**Comparison of crystals that contain titanium by calculated density, formation energy and effective hole mass**

Listed below are the density, formation energy and effective hole mass of 9 crystals that contain titanium, as calculated with PBEsol in VASP.

| crystal | structure | density (g/cm³) | formation energy (eV/atom) | hole mass (mₑ) |
|---|---|---|---|---|
| Sr3HfTiO7 | I4mm | 6.085 | −3.2856 | 1.380 |
| TiO2 | I4_1/amd | 3.896 | −3.1645 | 1.401 |
| Ca2Ti2MnO8 | C2/m | 3.867 | −2.9386 | 2.957 |
| SrCaTiSnO6 | Pmmm | 5.222 | −2.7411 | 1.093 |
| ScTi2AgO6 | I-42m | 5.369 | −2.6679 | 1.744 |
| HfTiPb2O6 | P4mm | 9.214 | −2.5365 | 0.512 |
| TiC2O6 | C222 | 2.725 | −1.6185 | 1.994 |
| Li4TiS4 | I-42m | 1.887 | −1.3274 | 1.668 |
| ZrTiCo2Bi2 | P-4m2 | 10.114 | −0.4154 | 1.149 |

The formation energy is highest for ZrTiCo2Bi2 (−0.4154 eV/atom) and lowest for Sr3HfTiO7 (−3.2856 eV/atom). The effective hole mass and the formation energy do not appear to be related in any systematic way here.